We have now calculated the band gap, minimum optical phonon frequency and density for 15 crystals of two elements, using PBE+D3(BJ) in the unnamed plane-wave code, and the results are collected in the table.

| crystal | band gap (eV) | min. optical phonon at Γ (cm⁻¹) | density (g/cm³) |
|---|---|---|---|
| Na3Sb (P6_3/mmc) | 0.57 | 45 | 2.8 |
| InTe (P-6m2) | 0.22 | 19 | 5.7 |
| V2O5 (P2_1/m) | 1.52 | 87 | 3.7 |
| Ta2O5 (P2_1/m) | 3.00 | 72 | 8.3 |
| InS (P-6m2) | 0.72 | 22 | 4.7 |
| SeS2 (C2) | 1.37 | 81 | 3.3 |
| SiS2 (Ibam) | 2.61 | 84 | 2.1 |
| HgSe (P3_221) | 0.64 | 29 | 9.0 |
| NbS2 (P6_3/mmc) | 0.00 | 39 | 4.8 |
| CdCl2 (fluorite) | 1.56 | 92 | 4.4 |
| MgSe2 (I4/mmm) | 0.00 | -107 | 4.8 |
| ScCl3 (R-3) | 3.67 | 81 | 2.4 |
| PbO (P4/nmm) | 1.27 | 81 | 9.1 |
| CrF2 (P2_1/c) | 0.81 | 54 | 3.8 |
| SnCl4 (C2/c) | 2.20 | 54 | 3.1 |

Where the minimum optical phonon frequency is higher, the band gap is usually larger too. Compare V2O5 with Ta2O5. The minimum optical phonon frequency is higher for V2O5 (87 cm⁻¹ against 72 cm⁻¹), but the band gap of V2O5 is smaller (1.52 eV against 3.00 eV). Of the crystals in the table, CdCl2 has the highest minimum optical phonon frequency, at 92 cm⁻¹, and MgSe2 the lowest, at -107 cm⁻¹. The phonon frequencies below follow the usual convention, with imaginary frequencies listed as negative numbers. A structure with any of these is not stable in this form.